The table lists mean nearest-neighbour distance and surface energy for 11 films that contain palladium. All values were calculated at the PET-MAD-S 1.6 level with UPET.

| crystal | crystal structure | film | mean nearest-neighbour distance (Å) | surface energy (J/m²) |
|---|---|---|---|---|
| Pd3P(010) | Pnma | 11.1 Å | 2.323 | 1.449 |
| PdSe2(100) | Pbca | 12.6 Å | 2.452 | 0.259 |
| ZnAl4Pd(11-20) | R-3m | 6.2 Å | 2.516 | 1.341 |
| Pd2GeSn(100) | Pmn2_1 | 3.6 Å | 2.517 | 0.904 |
| LaPd2Si2(100) | I4/mmm | 8.6 Å | 2.552 | 1.403 |
| LiPd2Ge(110) | Heusler | 4.2 Å | 2.575 | 0.860 |
| Zn2PdPt(110) | Pmmm | 4.4 Å | 2.606 | 1.374 |
| PdSb(10-10) | NiAs type | 3.5 Å | 2.655 | 0.714 |
| PdPt(101) | P4/mmm | 9.1 Å | 2.733 | 1.631 |
| BaPdAs(11-20) | P-6m2 | 6.5 Å | 2.740 | 0.841 |
| ThPd(001) | Pnma | 8.7 Å | 2.852 | 1.433 |

There is no evident relation between surface energy and mean nearest-neighbour distance among these crystals. For Pd3P(010) and ThPd(001), surface energy is nearly the same, 1.449 J/m² and 1.433 J/m². Mean nearest-neighbour distance, at 2.323 Å and 2.852 Å, is clearly different. The largest value of surface energy belongs to PdPt(101) (1.631 J/m²), the smallest to PdSe2(100) (0.259 J/m²).